**Maximum atomic spin moment and density of states near the Fermi level in a set of point defects in crystals that contain selenium**

Below are the maximum atomic spin moment and density of states near the Fermi level of 11 point defects in crystals that contain selenium. All values were calculated with LDA in VASP. All structures used here had first been relaxed with PBE+D3(BJ).

```
crystal     crystal structure                                                                        defect  max. spin moment of an atom (μB)  DOS within 0.4 eV of the Fermi level (states/eV per atom)
V2TeSeS2                 P3m1                                                                        25% In                             0.581                                                        0.7
NbVSe4                  P-6m2                                                  Nb vacancy, cell of 23 atoms                             0.553                                                        0.6
Nb2W2Se3S5               P3m1                                                                         25% V                             0.546                                                        0.5
TaVSe4                  P-6m2  V-on-Ta antisite, −0.8% biaxial strain in the (0001) plane, cell of 24 atoms                             0.531                                                        0.7
V2SeS3                   P3m1                                                                      16.7% Br                             0.520                                                        0.6
V2Mo2Se3S5               P3m1                                                                      16.7% As                             0.387                                                        0.5
VMoSeS3                  P3m1                                                                       8.33% P                             0.257                                                        0.4
VWSeS3                   P3m1                                                  Se vacancy, cell of 23 atoms                             0.252                                                        0.5
VSbSe4                  P-6m2                                                     W-doped, cell of 24 atoms                             0.105                                                        0.6
NbWSe2S2                 P3m1                                                    Cr-doped, cell of 24 atoms                             0.008                                                        0.4
VMoSe2S2                P-6m2                                              H interstitial, cell of 25 atoms                             0.000                                                        0.3
```

Among these crystals, the maximum atomic spin moment is largest for V2TeSeS2 with 25% In (0.581 μB) and smallest for the H interstitial in VMoSe2S2 (0.000 μB). Crystals with a higher density of states near the Fermi level mostly have a larger maximum atomic spin moment as well.

W-doped VSbSe4 goes against this tendency: its density of states near the Fermi level is higher than that of Nb2W2Se3S5 with 25% V (0.6 states/eV per atom against 0.5 states/eV per atom), yet its maximum atomic spin moment is smaller (0.105 μB against 0.546 μB). The comparison of the V-on-Ta antisite in TaVSe4 and the Nb vacancy in NbVSe4 gives one more exception. For the V-on-Ta antisite in TaVSe4, the density of states near the Fermi level is 0.7 states/eV per atom and the maximum atomic spin moment is 0.531 μB, while for the Nb vacancy in NbVSe4 they are 0.6 states/eV per atom and 0.553 μB, so here the higher density of states near the Fermi level comes with a maximum atomic spin moment that is smaller.